### Computed mean nearest-neighbour distance, longitudinal speed of sound and elastic constant C13 for crystals of space group P3m1

For 9 crystals of space group P3m1 I ran MACE-MPA-0 calculations in MACE 0.3.16 to get the mean nearest-neighbour distance, longitudinal speed of sound and elastic constant C13. The values are in the table.

| crystal | mean nearest-neighbour distance (Å) | longitudinal speed of sound (km/s) | C13 (GPa) |
|---|---|---|---|
| GaB2P3 | 2.056 | 6.91 | 74.4 |
| V3Al2MoN2 | 2.185 | 7.63 | 174.2 |
| TiNb3SiC3 | 2.255 | 7.66 | 161.6 |
| Co3Ni4Si4 | 2.298 | 6.38 | 109.5 |
| Hf3Ta3Al2C4 | 2.338 | 5.48 | 110.5 |
| ZnHgS2 | 2.415 | 3.80 | 37.3 |
| CoPdGe | 2.475 | 4.33 | 105.9 |
| InCoNi2Sb | 2.494 | 4.62 | 58.4 |
| CoCu3Pt2 | 2.578 | 4.58 | 113.2 |

Where the mean nearest-neighbour distance is larger, the longitudinal speed of sound is usually lower. The rule is not strict. One exception is TiNb3SiC3: its mean nearest-neighbour distance is larger than that of GaB2P3 (2.255 Å against 2.056 Å), yet its longitudinal speed of sound is higher (7.66 km/s against 6.91 km/s). The longitudinal speed of sound of TiNb3SiC3, 7.66 km/s, is the highest longitudinal speed of sound here, while that of ZnHgS2, 3.80 km/s, is the lowest longitudinal speed of sound.